### Effective hole mass and minimum direct gap of crystals of three elements

The table lists the effective hole mass and minimum direct gap of 12 crystals of three elements, calculated with PBE in CP2K. The calculations start from structures that had already been relaxed with PBE+D3(BJ). The mean atomic mass needs no calculation, since it follows from each formula.

```
crystal    structure  hole mass (mₑ)  minimum direct gap (eV)  mean atomic mass (u)
WMoTe4          C2/m            1.20                     0.91                131.70
ZrTiI8            C2            0.62                     1.05                115.43
W2Se3S          P2/m            0.78                     1.16                106.11
MoTeSe           R3m            1.01                     1.33                100.84
W2SeS3            Cm            0.67                     1.52                 90.47
PtSnS4          P2/m            0.46                     1.05                 73.67
ZrHf3S8         P2/m            0.67                     0.82                 73.60
Sn4Se3S5          Pm            0.60                     0.89                 72.67
Zr2Hf3S10       C2/m            0.67                     0.97                 69.23
Zr4Se3S5          Pm            0.38                     0.47                 63.51
Zr4SeS7           Pm            0.33                     0.69                 55.69
TaPF8           Cmmm            1.79                     2.66                 36.39
```

Minimum direct gap and effective hole mass mostly change together, with larger minimum direct gaps going along with larger effective hole masses. W2SeS3 and WMoTe4 go against this. W2SeS3 has the larger minimum direct gap (1.52 eV against 0.91 eV), yet its effective hole mass, 0.67 mₑ, is smaller than that of WMoTe4, 1.20 mₑ.

PtSnS4 and ZrHf3S8 also run against the trend. The minimum direct gap of PtSnS4 is larger (1.05 eV against 0.82 eV), but the effective hole mass of PtSnS4, 0.46 mₑ, is smaller than the 0.67 mₑ found for ZrHf3S8. TaPF8 and Zr4Se3S5 mark the two ends of the range in minimum direct gap, with 2.66 eV and 0.47 eV.